Table of maximum atomic spin moment, gap between filled and empty levels and maximum shift of a host atom for fluorine interstitials

This table gives the maximum atomic spin moment, gap between filled and empty levels and maximum shift of a host atom for 11 fluorine interstitials. The values come from calculations with PBEsol, done in VASP.

| crystal | crystal structure | defect | max. spin moment of an atom (μB) | gap between filled and empty levels (eV) | max. shift of a host atom (Å) |
|---|---|---|---|---|---|
| CrF3 | R-3c | F interstitial, cell of 33 atoms | 2.8 | 0.472 | 0.486 |
| Ca6MnN5 | P6_3/mcm | F interstitial, cell of 25 atoms | 1.7 | 0.000 | 0.437 |
| NiO | R-3m | F interstitial, cell of 29 atoms | 1.3 | 0.085 | 1.065 |
| CaF2 | fluorite | F interstitial, cell of 25 atoms | 0.4 | 0.000 | 0.083 |
| Hf3TiO8 | I-42m | F interstitial, cell of 25 atoms | 0.4 | 0.974 | 0.890 |
| Li2HfMoO6 | R3 | F interstitial, cell of 41 atoms | 0.4 | 0.898 | 1.672 |
| TiO2 | P4_2/mnm | F interstitial, cell of 25 atoms | 0.4 | 0.880 | 1.689 |
| NaLiNb2O6 | R3 | F interstitial, cell of 41 atoms | 0.4 | 0.370 | 1.332 |
| Si3GeO8 | C2 | F interstitial, cell of 25 atoms | 0.3 | 0.199 | 0.621 |
| AlGaO3 | R32 | F interstitial, cell of 41 atoms | 0.2 | 0.000 | 0.227 |
| ScAl2N3 | Cm | F interstitial, cell of 37 atoms | 0.1 | 0.000 | 0.142 |

Crystals with a larger maximum shift of a host atom mostly have a larger gap between filled and empty levels as well. There are exceptions. Compare the F interstitial in NiO with the F interstitial in CrF3. The maximum shift of a host atom is larger for the F interstitial in NiO (1.065 Å) than for the F interstitial in CrF3 (0.486 Å). Still, the gap between filled and empty levels of the F interstitial in NiO is smaller, at 0.085 eV against 0.472 eV. Among the crystals, 7 contain oxygen. Their mean gap between filled and empty levels is 0.487 eV, against 0.118 eV for the rest.